Calculations with LDA in VASP 6.6.1 give the electron affinity, minimum direct gap and ionisation energy shown here. The set holds 9 sheets that contain gallium. The geometry was not relaxed here. That step used PBE+D3(BJ) beforehand.

| crystal | form | electron affinity (eV) | minimum direct gap (eV) | ionisation energy (eV) |
|---|---|---|---|---|
| GaInS2 | 2 layers | 4.7 | 1.5 | 6.12 |
| GaS | 4 layers | 4.3 | 1.6 | 5.92 |
| GaInSeS | 3 layers | 5.1 | 0.9 | 5.87 |
| GaSe | parallel, Se over Se | 4.3 | 1.5 | 5.81 |
| Ga2Te2ICl | 4 layers | 4.4 | 1.4 | 5.80 |
| GaInSe2 | 4 layers | 5.1 | 0.6 | 5.68 |
| GaInTeSe | 2 layers | 4.6 | 0.8 | 5.38 |
| GaSbTeSe2 | 2 layers | 5.0 | 0.4 | 5.25 |
| GaTe | 2 layers | 4.0 | 1.2 | 5.12 |

Minimum direct gap spans from 0.4 eV for GaSbTeSe2 to 1.6 eV for GaS. So GaS has the largest minimum direct gap and GaSbTeSe2 the smallest minimum direct gap. In most cases, the minimum direct gap is larger when the ionisation energy is higher. This is a tendency, not a law. GaInSe2 goes against this. Its ionisation energy is higher than that of GaTe, 5.68 eV against 5.12 eV. Yet its minimum direct gap is smaller: 0.6 eV against 1.2 eV. The same happens with GaInSeS and Ga2Te2ICl. Here GaInSeS has a higher ionisation energy (5.87 eV, compared with 5.80 eV for Ga2Te2ICl). Its minimum direct gap, however, is smaller. The values are 0.9 eV for GaInSeS and 1.4 eV for Ga2Te2ICl.